# A computational survey of band gaps in crystals of two elements

Calculated values of the band gaps are presented for 18 crystals of two elements. The calculations were carried out with GPAW at the HSE06@PBE level. The crystal structures had previously been relaxed with r2SCAN. The mean atomic mass requires no calculation, as it is fixed by the chemical formula.

```
crystal              mean atomic mass (u)  band gap (eV)
NaBr (rock salt)                    51.45           5.30
Sb2O5 (P2_1/c)                      46.22           1.85
CdF2 (rutile)                       50.14           4.82
Mg3P2 (Pn-3m)                       26.97           1.80
GaAs (wurtzite)                     72.32           1.21
Nb2O5 (P2/m)                        37.97           3.53
SiGe (Pmma)                         50.36           0.88
Ta2O5 (Cmmm)                        63.13           3.98
Ta2O5 (C2/c)                        63.13           5.01
AlF3 (ReO3 type)                    20.99          10.03
GeO2 (P6_3/mmc)                     34.88           4.86
Cs2O (R-3m)                         93.94           2.29
BaSe3 (P-42_1m)                     93.56           1.83
SiO2 (P6_422)                       20.03           7.53
LiCl (CsCl type)                    21.20           5.68
GeTe (rock salt)                   100.11           0.50
K2Te (antifluorite)                 68.60           2.85
NaSb (P2_1/c)                       72.38           0.82
```

The band gap is largest for AlF3, at 10.03 eV, and smallest for GeTe, at 0.50 eV. A larger band gap is, for the most part, accompanied by a lower mean atomic mass. One exception is Ta2O5 (C2/c) relative to Mg3P2. The band gap is 5.01 eV for Ta2O5 (C2/c) and 1.80 eV for Mg3P2, but the mean atomic mass of Ta2O5 (C2/c), 63.13 u, is higher than the 26.97 u of Mg3P2. Likewise, Cs2O exceeds SiGe in band gap, with a larger value of 2.29 eV against 0.88 eV, whilst its mean atomic mass of 93.94 u is higher than the 50.36 u obtained for SiGe. The band gap of Sb2O5 (1.85 eV) is very close to that of BaSe3 (1.83 eV), whereas their mean atomic masses are distinctly different, at 46.22 u and 93.56 u respectively.